Crystals that contain arsenic: effective hole mass, density, band gap and mean nearest-neighbour distance

For 13 crystals that contain arsenic, the effective hole mass, density, band gap and mean nearest-neighbour distance were calculated with r2SCAN+D3(BJ)-ATM using the unnamed plane-wave code, and the results are collected in the table below.

| crystal | structure | hole mass (mₑ) | density (g/cm³) | band gap (eV) | mean nearest-neighbour distance (Å) |
|---|---|---|---|---|---|
| Al3AsP2 | Cmc2_1 | 0.42 | 2.9 | 2.23 | 2.38 |
| Al3InAs4 | P-43m | 0.25 | 4.3 | 1.91 | 2.48 |
| SrCa2As2 | P-3m1 | 0.62 | 3.5 | 1.89 | 2.98 |
| Al3AsP2 | P3m1 | 0.34 | 2.9 | 1.69 | 2.38 |
| AlGa2As2P | P3m1 | 0.21 | 4.4 | 1.52 | 2.40 |
| Al5SbAs4 | Imm2 | 0.34 | 3.9 | 1.21 | 2.47 |
| Al2In2SbAsP2 | Pmm2 | 0.21 | 4.4 | 1.15 | 2.48 |
| K4CdAsP | R3m | 2.18 | 2.4 | 1.11 | 2.93 |
| Al2SbAs | P3m1 | 0.27 | 4.0 | 1.03 | 2.52 |
| AlGa5In2As8 | I-4m2 | 0.12 | 5.2 | 0.77 | 2.48 |
| Al3Sb2As | P3m1 | 0.28 | 4.1 | 0.72 | 2.56 |
| Al2GaIn2As5 | R3m | 0.15 | 4.9 | 0.68 | 2.48 |
| Ga3InAs4 | P-43m | 0.10 | 5.4 | 0.64 | 2.48 |

Crystals with a higher density tend to have a smaller effective hole mass, although the relation is not strict. SrCa2As2 departs from this tendency: its density is higher than that of Al3AsP2 (P3m1) (3.5 g/cm³ against 2.9 g/cm³), yet its effective hole mass is larger (0.62 mₑ against 0.34 mₑ). Of the crystals in the table, K4CdAsP has the largest effective hole mass (2.18 mₑ) and Ga3InAs4 the smallest (0.10 mₑ). Among the 10 crystals that contain aluminium, the effective hole mass averages 0.26 mₑ, whereas the remaining crystals average 0.97 mₑ.